The 12 crystals of 5 elements in the table come with their band gaps. These are WC results from FLEUR MaX-R8.1. We did not relax the structures again here. They had already been relaxed with PBEsol. Mean atomic masses were not calculated. They were taken from the formulas.

```
crystal	structure	band gap (eV)	mean atomic mass (u)
NaLiAlCoO4	Cm	1.19	22
ZrSi3GeSnN8	R3m	1.00	34
Cs2LiGaH4F2	C2/m	2.37	38
KCaZrBiO6	F-43m	1.63	48
BaCaZrHfO6	Pmmm	3.39	54
BaSrHfTiO6	Pmmm	2.40	55
AlGaIn2As2P2	Fmm2	0.64	67
ZrHfV2Si2Ge2	Pmm2	0.00	72
Ni2PdPtSi2Ge2	Pm	0.00	78
Ni2PtIrSi3Ge	Pm	0.00	83
Al2In2BiSbAs2	Pmm2	0.00	96
CdSn2Pb3TeSe5	Cmmm	0.00	124
```

Among the entries, 4 contain oxygen. Their band gap averages 2.15 eV, while the other crystals average 0.50 eV. A larger band gap mostly goes with a lower mean atomic mass here. The tendency does not hold for BaCaZrHfO6 compared with NaLiAlCoO4. BaCaZrHfO6 has the larger band gap, 3.39 eV against 1.19 eV. Its mean atomic mass of 54 u is still higher than the 22 u of NaLiAlCoO4.